For 9 crystals of space group P4/nmm, the net spin moment per atom and volume per atom were calculated with VASP at the r2SCAN level and are given in the table.

```
crystal	net moment per atom (μB)	volume per atom (Å³)
NaMnBi	0.00	26.19
SrMnSbF	0.00	22.17
MnPbSbF	0.00	22.00
CaFeSbF	0.72	18.69
LiFeSb	0.93	17.76
Co2As	0.45	12.28
AlInFe2Co4	1.30	12.21
CdCoO2	0.75	11.46
AlGaFe2Co4	1.27	11.35
```

The volume per atom is largest for NaMnBi (26.19 Å³) and smallest for AlGaFe2Co4 (11.35 Å³). The volume per atom and the net spin moment per atom tend to change in opposite directions: crystals with a larger volume per atom mostly have a smaller net spin moment per atom. This does not hold for CaFeSbF and Co2As: CaFeSbF has the larger volume per atom of the two, 18.69 Å³ compared with 12.28 Å³, while its net spin moment per atom of 0.72 μB is larger than the 0.45 μB of Co2As.